The table summarizes the Debye temperature and bulk modulus computed for 14 crystals that contain cadmium, using the PET-MAD-S 1.6+D3(BJ) method as implemented in UPET.

| crystal | elastic Debye temperature (K) | bulk modulus (GPa) |
|---|---|---|
| V2CdO6 (Fm-3m) | 660.70 | 222.0 |
| La2CdNiO6 (R3) | 343.52 | 141.5 |
| TaVCdO6 (P-1) | 401.21 | 113.5 |
| CdSiAs2 (I-42d) | 299.34 | 66.9 |
| Cd6SeS5 (P3m1) | 192.34 | 60.3 |
| ZnCd3TeS3 (R3m) | 214.93 | 58.5 |
| Cd3Hg2SeS4 (I-4m2) | 168.21 | 58.3 |
| Cd10TeSe8S (C222) | 175.75 | 49.9 |
| Zn2Cd3Te3S2 (R3m) | 168.59 | 49.2 |
| Cd8TeSe7 (P3m1) | 170.82 | 48.3 |
| ZnCd3Te3S (R3m) | 173.26 | 46.3 |
| Zn2Cd4Te5S (P1) | 184.39 | 45.2 |
| Cd2TeSe (P-4m2) | 163.39 | 43.9 |
| Mg2ZnCdTe4 (P-4m2) | 187.96 | 40.3 |

With 222.0 GPa, the bulk modulus of V2CdO6 is the highest in the set. The lowest bulk modulus, 40.3 GPa, is calculated for Mg2ZnCdTe4. A broad positive correlation between Debye temperature and bulk modulus is observed, with a higher Debye temperature mostly going together with a higher bulk modulus. An exception is provided by Mg2ZnCdTe4 and Cd3Hg2SeS4: Mg2ZnCdTe4 has the higher Debye temperature (187.96 K against 168.21 K), yet its bulk modulus is lower (40.3 GPa against 58.3 GPa). For the 3 crystals that contain oxygen, the bulk modulus averages 159.0 GPa, against 51.6 GPa for all other entries.